# Volume per atom and density of crystals of two elements

VASP calculations with PBE gave the volume per atom and density of the 15 crystals of two elements in the table.

| crystal | structure | volume per atom (Å³) | density (g/cm³) |
|---|---|---|---|
| Ba7O | Fm-3m | 52.4 | 3.87 |
| Sn5As3 | P-6m2 | 39.8 | 4.26 |
| PbTe2 | I-42d | 39.5 | 6.48 |
| Rb2Ru | cubic Laves | 35.1 | 4.29 |
| CdSe4 | P6/mmm | 31.3 | 4.54 |
| Y4N3 | P6/mmm | 30.6 | 3.09 |
| Ho3N | P-6m2 | 29.3 | 7.21 |
| Ge3Sn2 | P4/mmm | 25.0 | 6.04 |
| Si3Br | Pmmn | 24.4 | 2.80 |
| Si2Se | P-6m2 | 19.8 | 3.79 |
| Ge3N | P-4m2 | 17.9 | 5.36 |
| Ta5Si | P6/mmm | 17.7 | 14.59 |
| Si5S | Pmma | 15.8 | 3.02 |
| Be2Si | C2/m | 12.2 | 2.10 |
| TlB8 | P6/mmm | 10.8 | 4.98 |

The largest volume per atom belongs to Ba7O, at 52.4 Å³, and the smallest volume per atom to TlB8, at 10.8 Å³. No consistent trend links density and volume per atom in these data. Relation used here: density = 1.6605 × mean atomic mass / volume per atom, with mass in u, volume in Å³ and density in g/cm³. The 5 crystals that contain silicon have a mean volume per atom of 18.0 Å³, the others one of 31.2 Å³.